**Calculated shear modulus, Poisson's ratio and volume per atom of crystals that contain hafnium**

Calculations with PET-MAD-S 1.6 in UPET 0.3.1 gave the shear modulus, Poisson's ratio and volume per atom of the 14 crystals that contain hafnium shown below. Mean atomic mass is determined by the formula and was not calculated.

```
crystal	structure	shear modulus (GPa)	mean atomic mass (u)	Poisson's ratio	volume per atom (Å³)
HfVN2	P-6m2	185	64	0.226	10.03
Zr3Hf3C4N2	P321	138	74	0.239	12.46
Hf2Ta2NbC5	Imm2	158	87	0.234	11.62
HfTi2N3	I4/mmm	147	53	0.245	10.38
HfTiC2	P4/nmm	175	63	0.185	11.44
Hf3Mo3CN5	P2/m	84	75	0.349	10.98
HfTi2CN2	P3m1	168	52	0.222	10.51
HfTiMo2S8	C2/m	36	56	0.215	19.45
ZrHf2N4	spinel	100	72	0.306	13.21
Hf5SiN8	R-3m	94	74	0.309	12.31
HfV4C3	P6_3/mmc	32	52	0.420	11.22
HfS	wurtzite	31	105	0.370	20.26
HfTiAsC	P3m1	82	78	0.264	14.56
Hf3NbN4	C2/c	129	86	0.265	11.48
```

HfV4C3 shows the highest Poisson's ratio of the set, 0.420, and HfTiC2 the lowest, 0.185. Crystals with a higher shear modulus tend to have a lower Poisson's ratio. An exception is HfTi2N3. With a higher shear modulus than HfTiMo2S8 (147 GPa and 36 GPa), it has the higher Poisson's ratio (0.245 and 0.215). Crystals that contain titanium, 5 in number, show a mean Poisson's ratio of 0.226, while the others show 0.302.